Bulk modulus, transverse speed of sound and volume per atom of crystals that contain tin

Calculations with PBE, performed in the unnamed code, provide the bulk modulus, transverse speed of sound and volume per atom of the 9 crystals that contain tin tabulated below.

| crystal | structure | bulk modulus (GPa) | transverse speed of sound (km/s) | volume per atom (Å³) |
|---|---|---|---|---|
| SnTe | rock salt | 40.50 | 2.105 | 32.91 |
| CdSn2Te2Se | P3m1 | 42.46 | 1.600 | 29.75 |
| ZnSnPF | P4/mmm | 46.82 | 1.946 | 19.58 |
| Ge3Sn | P-4m2 | 50.88 | 2.558 | 26.93 |
| CuAgSn | I4/mmm | 69.25 | 1.274 | 19.03 |
| GeSn4C3 | P-43m | 90.05 | 2.949 | 19.41 |
| MgTiGeSnO6 | R3 | 100.97 | 3.351 | 12.14 |
| La2NiSnO6 | P2_1/c | 139.64 | 2.860 | 13.27 |
| TiSnP2N6 | Imm2 | 160.85 | 3.851 | 13.64 |

Crystals with a higher bulk modulus tend to have a smaller volume per atom, although the relation is not strict. Against this tendency, TiSnP2N6 has a higher bulk modulus than MgTiGeSnO6 (160.85 GPa and 100.97 GPa) but a larger volume per atom (13.64 Å³ and 12.14 Å³). Of all crystals listed, TiSnP2N6 shows the highest bulk modulus (160.85 GPa). At the other end of the range stands SnTe, with 40.50 GPa.